# Calculated lattice parameter c and band gap for crystals of space group P31m that contain lead

This file covers 6 crystals of space group P31m that contain lead. Their lattice parameter c and band gap are results of calculations with PBEsol in VASP 6.6.1, not measured values.

| crystal | c (Å) | band gap (eV) |
|---|---|---|
| Si3Ge2PbC6 | 5.312 | 1.660 |
| Hg3Pb3TeSe2S3 | 8.226 | 0.337 |
| Pb3SeS2 | 6.008 | 1.130 |
| PtPb2 | 5.970 | 0.000 |
| Si5PbC6 | 5.216 | 2.030 |
| Si3GePb2C6 | 5.471 | 1.171 |

Values of the band gap lie between 0.000 eV, for PtPb2, and 2.030 eV, for Si5PbC6. Across the table, the lattice parameter c mostly falls as the band gap rises, though not in every case. The tendency does not hold for Hg3Pb3TeSe2S3 and PtPb2. Although the band gap of Hg3Pb3TeSe2S3 is larger (0.337 eV compared with 0.000 eV), its lattice parameter c, 8.226 Å, is larger than that of PtPb2, 5.970 Å. The 3 crystals that contain carbon have a mean band gap of 1.620 eV, compared with 0.489 eV for the others.